### A survey of crystals of space group F-43m: computed band gaps

For 16 crystals of space group F-43m, the band gaps listed in the table are results of calculations carried out with VASP at the G0W0@PBE level. Structural relaxation preceded the calculations and was performed with PBEsol. The mean atomic mass requires no calculation, since it is fixed by the formula of each crystal.

| crystal | mean atomic mass (u) | band gap (eV) |
|---|---|---|
| BaMgFeH6 | 24.8 | 2.142 |
| CaMgFeH6 | 14.0 | 2.647 |
| MgZnFeH6 | 16.8 | 2.774 |
| BaSrFeH6 | 31.9 | 2.104 |
| SnSiO4 | 35.1 | 6.087 |
| ZnSO4 | 26.9 | 7.918 |
| KNaTaNbO6 | 43.2 | 3.022 |
| TiCO4 | 20.6 | 6.095 |
| BaSrHfSnO6 | 61.8 | 5.753 |
| BaTaAlPbO6 | 64.8 | 4.546 |
| CsRbPtCl6 | 69.6 | 4.262 |
| BaTaSbO6 | 59.6 | 4.405 |
| SiCO4 | 17.3 | 8.396 |
| CsTlSnCl6 | 74.3 | 4.689 |
| BaCaFeH6 | 26.6 | 2.199 |
| SrMgFeH6 | 19.3 | 2.450 |

The mean atomic masses do not follow the band gaps in any recognisable way across these crystals. The 6 crystals that contain iron have a mean band gap of 2.386 eV, compared with 5.517 eV for the remainder.